# Mean nearest-neighbour distance, density and minimum direct gap of crystals of three elements

The mean nearest-neighbour distance, density and minimum direct gap below are computed values. We got them with PBE+D3(BJ) in Quantum ESPRESSO 7.5, for 17 crystals of three elements.

```
crystal,structure,mean nearest-neighbour distance (Å),density (g/cm³),minimum direct gap (eV)
Ga4PN3,Imm2,1.97,5.368,0.3
GaInSe2,P3m1,2.57,5.333,0.3
CuAsCl4,C2/m,2.49,3.393,0.3
B4AsN3,P-6m2,1.62,2.903,0.4
SnSeS,P2_1/m,2.63,5.283,0.9
NaInSe2,R-3m,2.82,5.199,1.3
BiPF10,P-1,1.79,3.936,1.8
Ca2HN,P-3m1,2.44,2.530,1.8
AlB7N8,Cm,1.46,2.334,2.0
SiGeO4,Cmmm,1.81,5.230,3.0
ZnCdBr4,C2/m,2.67,5.088,3.0
Al5InN6,P31m,1.91,4.131,3.0
NaHO,P4/nmm,1.44,2.122,3.5
SiPbCl6,P312,2.32,3.124,3.6
MgAl2H8,P-3m1,1.64,1.077,4.9
KClO3,R3m,1.78,2.463,5.0
LiHF2,R-3m,1.36,2.236,8.4
```

The density and the minimum direct gap mostly pull in opposite directions. The crystals with the higher density tend to have the smaller minimum direct gap. Here's an exception. The density of SiGeO4, 5.230 g/cm³, is higher than the 2.903 g/cm³ of B4AsN3. Even so, the minimum direct gap of SiGeO4 is larger: 3.0 eV, where B4AsN3 has 0.4 eV. Mean minimum direct gap: 4.7 eV for the 4 crystals that contain hydrogen, 1.9 eV for the others.